**Calculated values of maximum gap near the Fermi level, distance to the site's neighbours and change in volume per atom for point defects in crystals that contain indium**

The table lists the maximum gap near the Fermi level, distance to the site's neighbours and change in volume per atom of 10 point defects in crystals that contain indium, which we calculate with r2SCAN in VASP.

| crystal | crystal structure | defect | max. gap near the Fermi level (eV) | mean distance to neighbours (Å) | change in volume (%) |
|---|---|---|---|---|---|
| AlInAsP | Pmm2 | Si-doped, cell of 32 atoms | 1.377 | 2.3806 | 0.0 |
| TaInO4 | P2/c | Re-doped, cell of 24 atoms | 1.957 | 1.9840 | −0.1 |
| AlGa2In3P6 | P3m1 | Pb-doped, cell of 36 atoms | 0.505 | 2.7132 | 2.4 |
| AlInSbP | P3m1 | Zn-doped, cell of 36 atoms | 0.334 | 2.5492 | −0.4 |
| YScInN3 | P3m1 | Ga-doped, cell of 24 atoms | 1.464 | 2.2689 | −2.0 |
| GaIn3P4 | P-43m | 25% Te | 0.304 | 2.8710 | 11.9 |
| In2O3 | R-3c | 25% Ge | 1.173 | 1.9705 | −3.9 |
| InAlSb2 | R3m | Pb-doped, cell of 28 atoms | 0.235 | 2.9970 | 2.6 |
| ZnIn4CdO8 | F-43m | 12.5% N | 0.657 | 2.1832 | 0.7 |
| In3AsP2 | Pmm2 | Sb-doped, cell of 24 atoms | 0.468 | 2.7637 | 1.8 |

We see distance to the site's neighbours and change in volume per atom move together in most rows: a crystal with a larger distance to the site's neighbours usually has a larger change in volume per atom. Zn-doped AlInSbP and ZnIn4CdO8 with 12.5% N go against this tendency: Zn-doped AlInSbP has the larger distance to the site's neighbours (2.5492 Å against 2.1832 Å), yet its change in volume per atom is smaller, −0.4 % against 0.7 %. Likewise, Ga-doped YScInN3 shows the larger distance to the site's neighbours (2.2689 Å, compared with 1.9840 Å for Re-doped TaInO4), while its change in volume per atom is smaller: −2.0 % against −0.1 % for Re-doped TaInO4. For the remaining crystals the mean change in volume per atom is −0.5 %, while for the 5 that contain phosphorus it is 3.1 %.